Results for crystals that contain germanium: density of states near the Fermi level, Fermi velocity and density

The following table covers 15 crystals that contain germanium. It shows their calculated density of states near the Fermi level, Fermi velocity and density, obtained with LDA in SIESTA.

| crystal | structure | DOS within 0.2 eV of the Fermi level (states/eV per atom) | mean Fermi velocity (×10⁵ m/s) | density (g/cm³) |
|---|---|---|---|---|
| Ru3Ge | Cu3Au type | 1.74 | 2.54 | 11.58 |
| ScGe | rock salt | 0.83 | 5.35 | 4.95 |
| TaGe | zinc blende | 0.81 | 3.90 | 8.99 |
| VGe2Sb | R3m | 0.76 | 2.48 | 6.90 |
| TaGe | R-3m | 0.69 | 5.18 | 11.31 |
| VGaGe2 | R3m | 0.66 | 4.49 | 6.85 |
| Nb2Ge | CdI2 type | 0.57 | 5.14 | 8.15 |
| Ti2SiGe | Pmmm | 0.56 | 3.91 | 5.60 |
| GeSn | rock salt | 0.52 | 13.62 | 6.85 |
| GePbCS | R3m | 0.47 | 5.63 | 7.36 |
| LiPd2Ge | Heusler | 0.43 | 7.39 | 9.22 |
| Zr2SiGe | Pmmm | 0.43 | 3.94 | 6.58 |
| GePbSeC | R3m | 0.35 | 8.10 | 7.94 |
| GeSiC2 | Pmm2 | 0.27 | 7.36 | 4.52 |
| AlAgGe | half-Heusler | 0.22 | 8.48 | 6.13 |

On the whole, a higher density of states near the Fermi level goes with a lower Fermi velocity in this table. A few crystals may not follow this. ScGe and Ti2SiGe go against this tendency. ScGe has the higher density of states near the Fermi level of the two (0.83 states/eV per atom and 0.56 states/eV per atom), but its Fermi velocity of 5.35 ×10⁵ m/s is higher than that of Ti2SiGe, which is 3.91 ×10⁵ m/s. A further exception comes from GeSn and GeSiC2. Here GeSn has a higher density of states near the Fermi level of 0.52 states/eV per atom, while GeSiC2 has 0.27 states/eV per atom. Even so, the Fermi velocity of GeSn is higher: 13.62 ×10⁵ m/s against 7.36 ×10⁵ m/s. The highest density of states near the Fermi level in this set belongs to Ru3Ge, and the lowest density of states near the Fermi level belongs to AlAgGe. Their values are 1.74 states/eV per atom and 0.22 states/eV per atom.